For 16 crystals that contain aluminium we have calculated the minimum direct gap and volume per atom with r2SCAN+rVV10, using VASP 6.6.1, and the results are collected in the following table. The mean atomic mass needs no calculation of this kind, since the formula determines it.

\begin{tabular}{lrrr}
\hline
crystal & mean atomic mass (u) & minimum direct gap (eV) & volume per atom (Å³) \\
\hline
Al3B4N7 (Cm) & 15.87 & 3.92 & 10.7 \\
AlBN2 (Cmm2) & 16.45 & 2.93 & 11.6 \\
AlN (wurtzite) & 20.49 & 4.92 & 10.4 \\
Al5GaP6 (P-4m2) & 32.54 & 1.84 & 20.3 \\
LaScAl2O6 (P4/mmm) & 33.38 & 2.94 & 10.1 \\
YScAlN3 (P3m1) & 33.81 & 1.91 & 11.4 \\
LaYAl2O6 (P-3m1) & 37.78 & 4.37 & 12.5 \\
InAlN2 (P4/mmm) & 42.45 & 3.07 & 10.7 \\
LaAlO3 (cubic perovskite) & 42.78 & 4.11 & 10.8 \\
AlBiO3 (P3m1) & 56.79 & 2.24 & 13.1 \\
AlIn2P3 (P3m1) & 58.26 & 1.71 & 23.7 \\
GaAlAs2 (P-4m2) & 61.64 & 1.55 & 22.7 \\
AlGaSbP (Pmm2) & 62.36 & 0.67 & 24.3 \\
Al2SbAs (P3m1) & 62.66 & 0.75 & 25.9 \\
AlGaAu2S4 (I-4) & 77.36 & 0.83 & 20.7 \\
AlIn3Sb4 (P3m1) & 107.31 & 0.47 & 33.3 \\
\hline
\end{tabular}

The volume per atom tends to run against the minimum direct gap. Crystals whose minimum direct gap is larger mostly show a smaller volume per atom, though not in every case. The tendency does not hold for LaYAl2O6 and LaScAl2O6. Here the crystal with the larger minimum direct gap, LaYAl2O6 (4.37 eV against 2.94 eV), has the larger volume per atom: 12.5 Å³ against 10.1 Å³. The same kind of exception appears when AlIn2P3 is set beside AlGaAu2S4. Here AlIn2P3 has the larger minimum direct gap (1.71 eV, compared with 0.83 eV), and yet its volume per atom is larger (23.7 Å³, compared with 20.7 Å³). Of all the crystals in the table, AlN has the largest minimum direct gap, 4.92 eV, and AlIn3Sb4 the smallest, 0.47 eV. Taking the 3 crystals that contain antimony on their own, we find a mean minimum direct gap of 0.63 eV. For the remaining crystals the mean is 2.80 eV.